The table below collects the calculated elastic constant C13 and elastic constant C44 of 16 crystals of space group P3m1 that contain silicon, obtained with MACE-MPA-0 in MACE 0.3.16.

```
crystal      C13 (GPa)  C44 (GPa)
Si6Ge5Sn          41.9      33.90
Si4GeSn           47.7      31.15
Si12SnC3          56.3      29.95
Si2GeC3           62.9     118.88
ZnSiN2            76.1      63.25
PtSi5SnC5         87.2      74.74
NbSi4C5           87.3      80.72
Ti2NbSiC4        106.1      45.59
Si3PbC4          107.7      74.70
HfV2SiC2         128.6      75.75
SiPbC2           132.0      34.87
Fe2NiMo2Si4      139.3      37.86
PdIrRuSi6        140.4      11.81
RuMoSiC          146.6      66.80
FeNi2Ir3Si3      157.2      29.33
Ni2Ir3RuSi3      159.1      38.00
```

At the top of the range in elastic constant C13 stands Ni2Ir3RuSi3 with 159.1 GPa, while Si6Ge5Sn, with 41.9 GPa, sits at the bottom. In this table the elastic constant C44 and the elastic constant C13 show no clear relation. Splitting the table, the 3 crystals that contain germanium average 50.8 GPa in elastic constant C13, and the rest 117.2 GPa.